**Computed band gaps of crystals of space group P-3m1 that contain oxygen**

For 13 crystals of space group P-3m1 that contain oxygen, band gaps were calculated with PBE in FLEUR. The table sums up what came out. Before these calculations, the structures were relaxed with a different method, PBEsol. Keep in mind that the mean atomic mass is taken from the formula rather than calculated. One thing to remember: calculated with PBE, band gaps are usually smaller than measured.

\begin{tabular}{lrr}
\hline
crystal & band gap (eV) & mean atomic mass (u) \\
\hline
AgAuO2 & 0.00 & 84.21 \\
Gd2O3 & 3.01 & 72.50 \\
Nd2O3 & 0.00 & 67.30 \\
Hf2SnO6 & 2.65 & 63.52 \\
Hf2NbO6 & 0.00 & 60.65 \\
ZrHf2O6 & 3.57 & 60.47 \\
LaIn2SbO6 & 0.86 & 58.63 \\
Ce2SnO6 & 1.57 & 54.99 \\
FeNi2O3 & 0.00 & 36.87 \\
Mn2NiO3 & 0.00 & 36.09 \\
KAlMo2O8 & 3.96 & 32.16 \\
YScAl2O6 & 4.00 & 28.38 \\
Li2FeO2 & 0.00 & 20.34 \\
\hline
\end{tabular}

There is no obvious pattern connecting mean atomic mass with band gap in the table.